## Crystals that contain titanium compared by volume per atom and minimum optical phonon frequency

The volume per atom and minimum optical phonon frequency shown here were calculated for 17 crystals that contain titanium with SevenNet at the SevenNet-0 level.

```json
[
  {"crystal": "TiAlBi2O6", "structure": "Fm-3m", "volume per atom (Å³)": 11.925, "min. optical phonon at Γ (cm⁻¹)": -204.6},
  {"crystal": "SrTi2SnO6", "structure": "P4/mmm", "volume per atom (Å³)": 12.305, "min. optical phonon at Γ (cm⁻¹)": -188.4},
  {"crystal": "ZrTiGe2O6", "structure": "P4mm", "volume per atom (Å³)": 13.514, "min. optical phonon at Γ (cm⁻¹)": -181.8},
  {"crystal": "HfTiCd2O6", "structure": "I4/m", "volume per atom (Å³)": 12.222, "min. optical phonon at Γ (cm⁻¹)": -177.9},
  {"crystal": "Y2TiAlO6", "structure": "P4/mmm", "volume per atom (Å³)": 11.090, "min. optical phonon at Γ (cm⁻¹)": -160.6},
  {"crystal": "HfTi2VO8", "structure": "C2/m", "volume per atom (Å³)": 11.150, "min. optical phonon at Γ (cm⁻¹)": -139.5},
  {"crystal": "Ca2TiRuO6", "structure": "I4/m", "volume per atom (Å³)": 11.655, "min. optical phonon at Γ (cm⁻¹)": -125.7},
  {"crystal": "TiCrCN", "structure": "R3m", "volume per atom (Å³)": 9.115, "min. optical phonon at Γ (cm⁻¹)": -106.0},
  {"crystal": "Ti5Pt5Si2Ge3", "structure": "R3m", "volume per atom (Å³)": 17.601, "min. optical phonon at Γ (cm⁻¹)": 24.4},
  {"crystal": "TiVO4", "structure": "Pmc2_1", "volume per atom (Å³)": 16.912, "min. optical phonon at Γ (cm⁻¹)": 27.3},
  {"crystal": "BaCaZrTiO6", "structure": "P4mm", "volume per atom (Å³)": 14.391, "min. optical phonon at Γ (cm⁻¹)": 40.0},
  {"crystal": "ZrTi2TaO8", "structure": "Cmm2", "volume per atom (Å³)": 11.762, "min. optical phonon at Γ (cm⁻¹)": 82.5},
  {"crystal": "TiAl2Ag", "structure": "P4/mmm", "volume per atom (Å³)": 16.598, "min. optical phonon at Γ (cm⁻¹)": 89.8},
  {"crystal": "Hf2TiSnO8", "structure": "P2", "volume per atom (Å³)": 11.954, "min. optical phonon at Γ (cm⁻¹)": 106.3},
  {"crystal": "TiNi2B", "structure": "Heusler", "volume per atom (Å³)": 9.966, "min. optical phonon at Γ (cm⁻¹)": 139.7},
  {"crystal": "Ti6AlN7", "structure": "C2/m", "volume per atom (Å³)": 9.530, "min. optical phonon at Γ (cm⁻¹)": 166.6},
  {"crystal": "Ti4CN2", "structure": "I4/mmm", "volume per atom (Å³)": 11.020, "min. optical phonon at Γ (cm⁻¹)": 203.3}
]
```

- No crystal in the table exceeds the volume per atom of Ti5Pt5Si2Ge3, 17.601 Å³, and none falls below that of TiCrCN, 9.115 Å³.
- The table shows no clear relation between minimum optical phonon frequency and volume per atom.
- Crystals that contain nitrogen, 3 in number, average 9.888 Å³ in volume per atom, compared with 13.075 Å³ for the rest.

Where the table shows a negative phonon frequency, the mode is imaginary and the structure is not stable in this form.